### Point defects in crystals that contain cadmium: maximum shift of a host atom and defect formation energy

The maximum shift of a host atom and defect formation energy of 8 point defects in crystals that contain cadmium are given in the table below. None of these values is measured: each was calculated with PET-OMat-S in UPET.

| crystal | crystal structure | defect | max. shift of a host atom (Å) | defect formation energy (eV) |
|---|---|---|---|---|
| CdSnPbTe3 | P3m1 | Pb interstitial, cell of 25 atoms | 2.88 | 1.01 |
| HgCdTe2 | Cm | Te vacancy (site 6 of 6), cell of 35 atoms | 2.46 | 1.37 |
| MgCdS2 | P3m1 | Mg vacancy, cell of 35 atoms | 0.10 | 5.61 |
| Cd7Se2S5 | R3m | Cd interstitial, cell of 43 atoms | 0.43 | 2.04 |
| ZnCd5Te5S | P3m1 | Cd vacancy (site 3 of 5), cell of 35 atoms | 0.25 | 2.32 |
| Cd3Te2Se | C2 | Te-on-Cd antisite (next to 2 Se and 2 Te), cell of 24 atoms | 1.11 | 1.75 |
| Zn3Cd4SeS6 | R3m | S vacancy (site 5 of 6), cell of 41 atoms | 0.75 | 3.58 |
| MgCd2S3 | P3m1 | Cd vacancy (site 1 of 2), cell of 23 atoms | 0.13 | 4.04 |

Of the crystals in the table, the Mg vacancy in MgCdS2 has the highest defect formation energy (5.61 eV) and the Pb interstitial in CdSnPbTe3 has the lowest defect formation energy (1.01 eV). Crystals whose maximum shift of a host atom is larger mostly turn out to have a lower defect formation energy. One exception concerns the S vacancy in Zn3Cd4SeS6 and the Cd interstitial in Cd7Se2S5. The maximum shift of a host atom is larger for the S vacancy in Zn3Cd4SeS6 (0.75 Å) than for the Cd interstitial in Cd7Se2S5 (0.43 Å), while the defect formation energy of the S vacancy in Zn3Cd4SeS6, at 3.58 eV, is higher than that of the Cd interstitial in Cd7Se2S5, at 2.04 eV. For the 4 crystals that contain tellurium, the average defect formation energy comes to 1.61 eV, against 3.82 eV for the remaining crystals. The defects are neutral, and their energies are given for atoms exchanged with the pure elements.